### Crystals that contain platinum compared by bulk modulus, shear modulus, formation energy and maximum zone-centre phonon frequency without LO shift

The table lists bulk modulus, shear modulus, formation energy and maximum zone-centre phonon frequency without LO shift for 8 crystals that contain platinum. All values were calculated with PET-OMat-S in UPET 0.3.1.

| crystal | structure | bulk modulus (GPa) | shear modulus (GPa) | formation energy (eV/atom) | max. phonon at Γ, no LO shift (cm⁻¹) |
|---|---|---|---|---|---|
| TaAlCoPt | P4mm | 205 | 100.2 | −0.631 | 342.87 |
| Mn2Pd5Pt | P4/mmm | 146 | 52.8 | −0.273 | 208.31 |
| Al4CoNiPt2 | Amm2 | 165 | 37.0 | −0.775 | 362.26 |
| Cu4Ag3Pt | R3m | 126 | 38.6 | 0.036 | 245.36 |
| Ni6PtRu | Pmm2 | 198 | 75.7 | 0.039 | 260.98 |
| Nb6AlPt | P-4m2 | 166 | 65.1 | −0.311 | 285.14 |
| GdYPt2Pb2 | R3m | 79 | 14.3 | −0.815 | 132.73 |
| CoCuAgPt | Pmmm | 144 | 36.0 | 0.152 | 211.91 |

CoCuAgPt has the highest formation energy in the table, at 0.152 eV/atom. GdYPt2Pb2 has the lowest formation energy, at −0.815 eV/atom. Compare maximum zone-centre phonon frequency without LO shift with formation energy. No clear pattern emerges in this table. A similar maximum zone-centre phonon frequency without LO shift does not mean a similar formation energy. Mn2Pd5Pt and CoCuAgPt show this: 208.31 cm⁻¹ and 211.91 cm⁻¹, but −0.273 eV/atom and 0.152 eV/atom.